# Crystals that contain aluminium: density and volume per atom

For a first look at crystals that contain aluminium, the table shows the density and volume per atom of 11 of them, as calculated with PBE in the unnamed code. You do not need a calculation for the mean atomic mass: it comes straight from the formula.

| crystal | density (g/cm³) | volume per atom (Å³) | mean atomic mass (u) |
|---|---|---|---|
| Al3C (I4/mmm) | 2.86 | 13.5 | 23.24 |
| AlP3 (Cu3Au type) | 3.30 | 15.1 | 29.98 |
| ScAl4 (P6_3/mmc) | 2.79 | 18.2 | 30.58 |
| Al2BSe (P-3m1) | 3.89 | 15.3 | 35.94 |
| TiAl (P4/mmm) | 3.83 | 16.2 | 37.42 |
| Al4FeCo3 (Im-3m) | 6.08 | 11.6 | 42.57 |
| AlNi (rock salt) | 4.96 | 14.3 | 42.84 |
| AlCo (P6/mmm) | 4.93 | 14.5 | 42.96 |
| AlNi3 (Cu3Au type) | 7.44 | 11.3 | 50.77 |
| AlCu6 (P6_3/m) | 7.91 | 12.2 | 58.32 |
| Al2Te2O (P6/mmm) | 3.28 | 33.0 | 65.03 |

The density runs from 2.79 g/cm³ for ScAl4 up to 7.91 g/cm³ for AlCu6. Crystals with a larger volume per atom mostly have a lower density. The trend is not followed by Al2BSe and Al3C. The volume per atom of Al2BSe is larger (15.3 Å³, against 13.5 Å³ for Al3C), while the density of Al2BSe, at 3.89 g/cm³, is higher than the 2.86 g/cm³ of Al3C. Although Al2BSe has the larger volume per atom, it is denser than Al3C. The reason is the mean atomic mass: 35.94 u for Al2BSe against 23.24 u for Al3C. Since density is mean atomic mass over volume per atom, that is all there is to it.